For 8 crystals of space group Cm that contain nitrogen, the effective hole mass, effective electron mass and Poisson's ratio were computed with GFN1-xTB in tblite. The table shows them.

| crystal | hole mass (mₑ) | electron mass (mₑ) | Poisson's ratio |
|---|---|---|---|
| B3AsN2 | 0.6 | 0.62 | 0.281 |
| B4PN3 | 0.5 | 1.96 | 0.179 |
| B8P3N5 | 0.5 | 0.97 | 0.178 |
| GaB3P2N2 | 0.4 | 0.33 | 0.284 |
| AlB3P2N2 | 0.4 | 0.32 | 0.258 |
| B4P3N | 0.4 | 0.63 | 0.203 |
| B5P4N | 0.3 | 0.93 | 0.192 |
| B3AsPN | 0.2 | 0.38 | 0.265 |

The Poisson's ratio is highest for GaB3P2N2 (0.284) and lowest for B8P3N5 (0.178). On the whole, the effective electron mass is smaller where the Poisson's ratio is higher. An exception is B3AsN2: its Poisson's ratio is higher than that of AlB3P2N2 (0.281 against 0.258), yet its effective electron mass is larger (0.62 mₑ against 0.32 mₑ). B4PN3 and B8P3N5 have nearly the same Poisson's ratio (0.179 and 0.178) but clearly different effective electron masses (1.96 mₑ and 0.97 mₑ). Some of these crystals exist only on paper, and calculations like these do not tell whether all of them can be made.